**Change in volume per atom and distance to the site's neighbours of platinum-doped crystals, a worked exercise**

The table below lists the change in volume per atom and distance to the site's neighbours of 12 platinum-doped crystals, all calculated with PBEsol in VASP 6.6.1.

| crystal | crystal structure | defect | change in volume (%) | mean distance to neighbours (Å) |
|---|---|---|---|---|
| InAg3 | Cmmm | Pt-doped, +0.5% biaxial strain in the (110) plane, cell of 32 atoms | −0.6 | 2.90 |
| Nb3Au | Pm-3n | Pt-doped, cell of 32 atoms | −0.3 | 2.87 |
| PdSb | NiAs type | Pt-doped, cell of 32 atoms | 0.1 | 2.75 |
| Co3IrSi4 | R3 | Pt-doped, cell of 32 atoms | 0.3 | 2.61 |
| Al4RhRu3 | Im-3m | Pt-doped, cell of 32 atoms | 0.3 | 2.61 |
| LaIn5Ir | P4/mmm | Pt-doped, cell of 28 atoms | 0.4 | 2.79 |
| Zn2C | rutile | Pt-doped, cell of 24 atoms | 0.7 | 2.10 |
| RuSi | P4/mmm | Pt-doped, −0.8% biaxial strain in the (001) plane, cell of 32 atoms | 0.8 | 2.57 |
| Cu3SbS4 | I-42m | Pt-doped, cell of 32 atoms | 1.2 | 2.31 |
| Zr4Co7Si6 | Im-3m | Pt-doped, cell of 34 atoms | 1.3 | 2.56 |
| PbTiO3 | P4mm | Pt-doped, cell of 30 atoms | 2.4 | 2.44 |
| LiZn3SbO6 | R-3c | Pt-doped, cell of 44 atoms | 2.5 | 2.41 |

The change in volume per atom is largest for Pt-doped LiZn3SbO6 (2.5 %) and smallest for Pt-doped InAg3 (−0.6 %). As a general tendency, where the change in volume per atom is larger, the distance to the site's neighbours is smaller. This does not hold for every pair. Although the change in volume per atom of Pt-doped Zr4Co7Si6 (1.3 %) is larger than that of Pt-doped Zn2C (0.7 %), the distance to the site's neighbours of Pt-doped Zr4Co7Si6 is larger: 2.56 Å against 2.10 Å. Comparing Pt-doped PbTiO3 with Pt-doped Cu3SbS4 gives another exception. Although Pt-doped PbTiO3 has the larger change in volume per atom, at 2.4 % against 1.2 %, its distance to the site's neighbours of 2.44 Å is larger than the 2.31 Å found for Pt-doped Cu3SbS4.